Calculated maximum zone-centre phonon frequency without LO shift, elastic constant C44 and elastic constant C11 for crystals that contain carbon

The table below lists maximum zone-centre phonon frequency without LO shift, elastic constant C44 and elastic constant C11 for 13 crystals that contain carbon, calculated with PET-OMat-S in UPET.

| crystal | structure | max. phonon at Γ, no LO shift (cm⁻¹) | C44 (GPa) | C11 (GPa) |
|---|---|---|---|---|
| Rb4PdPtC4 | P-3m1 | 1800.9 | 5.03 | 37.2 |
| TaNb2Cr3C6 | P-6 | 756.6 | 115.55 | 373.2 |
| TiWC2 | P3m1 | 717.9 | 76.03 | 294.1 |
| V6AlSiC4 | P-6m2 | 700.0 | 165.23 | 361.9 |
| Si3C | P3m1 | 685.9 | 68.05 | 165.6 |
| Ti2MoCN2 | I4mm | 684.8 | 110.68 | 489.1 |
| Nb4CrC2N3 | P-6m2 | 675.7 | 192.68 | 547.6 |
| TaVC2 | P3m1 | 668.1 | 72.35 | 293.4 |
| NbW2CN2 | P-6m2 | 640.9 | 203.03 | 643.7 |
| LiNi3C | Pm-3m | 615.7 | 38.09 | 344.3 |
| NbVC | P3m1 | 614.5 | 55.69 | 375.8 |
| TiTaC | P3m1 | 613.7 | 53.60 | 375.0 |
| Zn2Ga2C3 | R3m | 576.8 | 44.47 | 184.1 |

- The elastic constant C44 is highest for NbW2CN2, with 203.03 GPa, and lowest for Rb4PdPtC4, with 5.03 GPa.
- Crystals with a higher elastic constant C11 tend to have a higher elastic constant C44 as well, though not in every case.
- The tendency does not hold for LiNi3C and Si3C. Although LiNi3C has the higher elastic constant C11, 344.3 GPa compared with 165.6 GPa, its elastic constant C44 of 38.09 GPa is lower than the 68.05 GPa of Si3C.
- Among the 3 crystals that contain nitrogen, the mean elastic constant C44 is 168.80 GPa, compared with 69.41 GPa for the remaining ones.